For 12 crystals of space group P3m1 we compute the lattice parameter a, effective electron mass and formation energy with SCAN in VASP. The table gives the values. We compute the mean atomic mass from the formula rather than from the simulations.

| crystal | mean atomic mass (u) | a (Å) | electron mass (mₑ) | formation energy (eV/atom) |
|---|---|---|---|---|
| LuYO3 | 62.4 | 3.607 | 0.80 | -3.8763 |
| LaScO3 | 46.4 | 3.686 | 1.03 | -3.7033 |
| YAlO3 | 32.8 | 3.305 | 0.41 | -3.3632 |
| Ca2PI | 59.5 | 4.347 | 0.78 | -1.6104 |
| Mg2PCl | 28.8 | 3.915 | 0.31 | -1.2592 |
| Mg2PBr | 39.9 | 3.952 | 0.24 | -1.1518 |
| Mg4Te3Se | 69.9 | 4.475 | 0.23 | -1.0860 |
| AlB2PN2 | 17.9 | 2.982 | 0.39 | -0.7538 |
| Cd4Te3Se | 113.9 | 4.546 | 0.08 | -0.5194 |
| GaB2PN2 | 25.1 | 3.012 | 0.41 | -0.4713 |
| AlGaInAs3 | 72.7 | 4.110 | 0.04 | -0.4078 |
| InB2PN2 | 32.6 | 3.136 | 0.23 | -0.1753 |

The effective electron mass and the formation energy tend to run in opposite directions: where the effective electron mass is larger, the formation energy is usually lower. A case that does not fit is the comparison of GaB2PN2 (effective electron mass 0.41 mₑ, formation energy -0.4713 eV/atom) with Mg2PBr (effective electron mass 0.24 mₑ, formation energy -1.1518 eV/atom), where the larger effective electron mass is accompanied by a higher formation energy.

The effective electron mass is largest for LaScO3, at 1.03 mₑ, and smallest for AlGaInAs3, at 0.04 mₑ. The effective electron mass changes direction within the series AlB2PN2 0.39 mₑ, GaB2PN2 0.41 mₑ, InB2PN2 0.23 mₑ, in which one element descends its group.

These calculations do not show whether all of these crystals can be made, and some of them exist only on paper.